**Computed density, mean nearest-neighbour distance and formation energy of crystals that contain aluminium**

The table below lists density, mean nearest-neighbour distance and formation energy for 10 crystals that contain aluminium. All values were calculated with PET-OMat-S in UPET 0.3.1.

| crystal | structure | density (g/cm³) | mean nearest-neighbour distance (Å) | formation energy (eV/atom) |
|---|---|---|---|---|
| AlAgAu5Sn | R3m | 13.81 | 2.78 | -0.1001 |
| Al3NiCuRh | Amm2 | 6.53 | 2.53 | -0.6481 |
| AlCuAg | Pmmm | 6.01 | 2.61 | 0.2321 |
| V3AlC2 | P6_3/mmc | 5.09 | 2.14 | -0.5510 |
| Al2Ga2AsN3 | P3m1 | 4.78 | 2.01 | -0.6102 |
| Al4InSb5 | Cm | 4.40 | 2.71 | -0.1337 |
| Al3GaSbAs3 | R3m | 4.10 | 2.52 | -0.3437 |
| Al5B3N8 | Cm | 3.29 | 1.70 | -1.1082 |
| Al3GaP2N2 | Pm | 3.29 | 2.05 | -0.7137 |
| Al3GaAsP3 | Amm2 | 3.07 | 2.40 | -0.5407 |

The mean nearest-neighbour distance of AlAgAu5Sn is the largest in the set (2.78 Å). The mean nearest-neighbour distance of Al5B3N8 is the smallest (1.70 Å). Sorting by mean nearest-neighbour distance roughly sorts by formation energy too. A larger mean nearest-neighbour distance mostly means a higher formation energy. An exception: Al3NiCuRh has a larger mean nearest-neighbour distance than V3AlC2 (2.53 Å, 2.14 Å), but a lower formation energy (-0.6481 eV/atom, -0.5510 eV/atom).